**Volume per atom and minimum direct gap of crystals that contain copper**

For 14 crystals that contain copper, we calculated volume per atom and minimum direct gap with r2SCAN in VASP. The results are in the table. The column with mean atomic mass needs no calculation. The formula fixes it.

| crystal | structure | mean atomic mass (u) | volume per atom (Å³) | minimum direct gap (eV) |
|---|---|---|---|---|
| Cu3AgBr4 | P-43m | 77.27 | 24.381 | 0.81 |
| Cu2ZnSnS4 | I-42m | 54.93 | 19.800 | 0.37 |
| Sc2CuAgO4 | P-6m2 | 40.67 | 13.348 | 2.58 |
| KCu2BN2 | I4/mmm | 34.17 | 12.024 | 0.97 |
| AlCuF4 | P-43m | 27.75 | 13.545 | 0.95 |
| AlCuO2 | P6_3/mmc | 30.63 | 9.900 | 2.87 |
| AlCuPt2F12 | P-1 | 44.29 | 12.239 | 0.81 |
| NbCu3S4 | I-42m | 51.47 | 18.668 | 0.65 |
| AlCuS2 | P6_3/mmc | 38.66 | 18.453 | 1.98 |
| Cu2HgCl4 | I-42m | 67.07 | 23.952 | 0.19 |
| Ga2CuAuO4 | P-6m2 | 57.99 | 11.531 | 1.79 |
| Cu2Te | antifluorite | 84.90 | 19.094 | 0.29 |
| YCuSO | Pmm2 | 50.13 | 17.094 | 0.61 |
| NbCu3S2O2 | Cmm2 | 47.46 | 18.942 | 1.88 |

- The volume per atom is largest for Cu3AgBr4, with 24.381 Å³, and smallest for AlCuO2, with 9.900 Å³.
- The volume per atom and the mean atomic mass mostly go together: a larger volume per atom usually means a higher mean atomic mass.
- Compare AlCuS2 and Ga2CuAuO4. AlCuS2 has a larger volume per atom (18.453 Å³, against 11.531 Å³ for Ga2CuAuO4), but a lower mean atomic mass (38.66 u, against 57.99 u).
- The mean volume per atom is 13.534 Å³ for the 4 crystals that contain aluminium and 17.883 Å³ for the rest.
- Compare Cu2Te and NbCu3S2O2. Their volume per atom is almost the same, 19.094 Å³ and 18.942 Å³, but the mean atomic mass differs: 84.90 u against 47.46 u.